### Net spin moments per atom in crystals that contain nickel

The net spin moments per atom of 12 crystals that contain nickel follow. They were calculated with SIESTA 5.4.2, using PBEsol. Before these calculations, the structures were relaxed with PBE. Mean atomic mass comes from the chemical formula alone, not from the calculations.

| crystal | net moment per atom (μB) | mean atomic mass (u) |
|---|---|---|
| Ba2MnNiO6 (P4/mmm) | 0.4 | 48.43 |
| CoNiSi (half-Heusler) | 0.5 | 48.57 |
| Fe3Co4Ni2Si3 (P-3m1) | 1.1 | 50.41 |
| Fe3Ni2 (C2/m) | 1.8 | 56.98 |
| Fe3CoNi2 (P4/mmm) | 1.8 | 57.31 |
| Fe2CoNi (Amm2) | 1.9 | 57.33 |
| FeCoNi (P2/m) | 1.7 | 57.82 |
| Fe2Co3Ni3 (P-4m2) | 1.5 | 58.07 |
| Co4NiCu (Cm) | 1.2 | 59.66 |
| MnFeNi5Pt (Pmmm) | 1.2 | 74.92 |
| MnNi2Pt (Pmm2) | 1.2 | 91.85 |
| Fe4NiPd3Pt4 (P1) | 1.3 | 115.14 |

Of all entries, Fe2CoNi has the largest net spin moment per atom: 1.9 μB. At the other end is Ba2MnNiO6, with 0.4 μB. No consistent relation between the net spin moment per atom and the mean atomic mass appears in this set. The mean net spin moment per atom is 1.5 μB for the 8 crystals that contain iron, and 0.8 μB for the rest.